For this exercise we computed the electron affinity, ionisation energy and minimum direct gap of 11 films with (010) faces that contain oxygen with HSE06@PBE, using GPAW, and collected the results in the following table. The structures entering these calculations come from an earlier relaxation with r2SCAN.

| crystal | crystal structure | film | electron affinity (eV) | ionisation energy (eV) | minimum direct gap (eV) |
|---|---|---|---|---|---|
| HfSiO4(010) | Cmmm | 13.1 Å | 4.90 | 8.48 | 3.584 |
| NaMoO3F(010) | P2_1/m | 7.4 Å | 4.21 | 9.35 | 5.149 |
| ZrHfO4(010) | Pc | 15.1 Å | 2.89 | 8.21 | 5.364 |
| TaNbO5(010) | P2_1/m | 9.6 Å | 3.29 | 7.36 | 4.109 |
| ZrO2(010) | P2_1/c | 10.4 Å | 1.32 | 4.81 | 3.494 |
| RbO(010) | Immm | 11.9 Å | 1.23 | 3.91 | 2.679 |
| Ta2O5(010) | Pmmn | 19.5 Å | 3.90 | 6.81 | 3.931 |
| YNbO4(010) | C2/c | 16.4 Å | 2.89 | 8.32 | 5.499 |
| Na3PN2O6(010) | Imm2 | 10.5 Å | 2.30 | 6.51 | 4.217 |
| GeSnO4(010) | Cmmm | 10.0 Å | 5.92 | 8.46 | 2.616 |
| LaCO(010) | C2/m | 4.0 Å | 0.81 | 5.84 | 5.219 |

If you compare the electron affinity with the minimum direct gap, you will not find a consistent pattern in this table. The minimum direct gap ranges from 2.616 eV for GeSnO4(010) up to 5.499 eV for YNbO4(010).